# Table of density of states near the Fermi level and mean nearest-neighbour distance for single layers

Here we report calculated density of states near the Fermi level and mean nearest-neighbour distance for 8 single layers. All values come from PBEsol calculations run in GPAW.

| crystal | DOS within 0.2 eV of the Fermi level (states/eV per atom) | mean nearest-neighbour distance (Å) |
|---|---|---|
| VPtSe2S2 | 0.38 | 2.4141 |
| Re2SeS3 | 0.25 | 2.3996 |
| TaNbTe2S2 | 0.84 | 2.5517 |
| WMoTe4 | 0.19 | 2.7202 |
| NiBi2Te4 | 0.69 | 2.8573 |
| CrSeS | 0.79 | 2.3555 |
| TiReSe4 | 0.43 | 2.5027 |
| VSeS | 0.49 | 2.3808 |

Looking at the density of states near the Fermi level, the largest value belongs to TaNbTe2S2 (0.84 states/eV per atom) and the smallest to WMoTe4 (0.19 states/eV per atom). Comparing the mean nearest-neighbour distance with the density of states near the Fermi level, no clear trend emerges across these crystals.